Bulk modulus, density and density of states near the Fermi level of crystals of space group P6_3/mmc

The table below lists the bulk modulus, density and density of states near the Fermi level of 11 crystals of space group P6_3/mmc, all calculated with PBEsol in the unnamed plane-wave code.

| crystal | bulk modulus (GPa) | density (g/cm³) | DOS within 0.2 eV of the Fermi level (states/eV per atom) |
|---|---|---|---|
| Zr2TlC | 128.35 | 9.168 | 0.307 |
| LiTaF3 | 53.82 | 4.753 | 0.896 |
| Pt2Bi3 | 107.02 | 13.807 | 0.480 |
| Cu3Ir | 212.26 | 13.126 | 0.945 |
| MoN | 382.81 | 9.308 | 0.376 |
| Sc2BiP | 81.93 | 6.325 | 0.660 |
| MgCuP | 90.64 | 4.299 | 0.118 |
| YTaN2 | 264.31 | 10.458 | 0.042 |
| Mg3Sn | 43.99 | 3.600 | 0.443 |
| YCdGe | 75.79 | 7.082 | 0.469 |
| Al3Rh | 144.34 | 5.048 | 0.210 |

As a rule, though with exceptions, the bulk modulus is higher where the density is higher. Pt2Bi3 and MoN go against this. Pt2Bi3 has the higher density of the two (13.807 g/cm³ against 9.308 g/cm³), yet its bulk modulus is lower: 107.02 GPa against 382.81 GPa.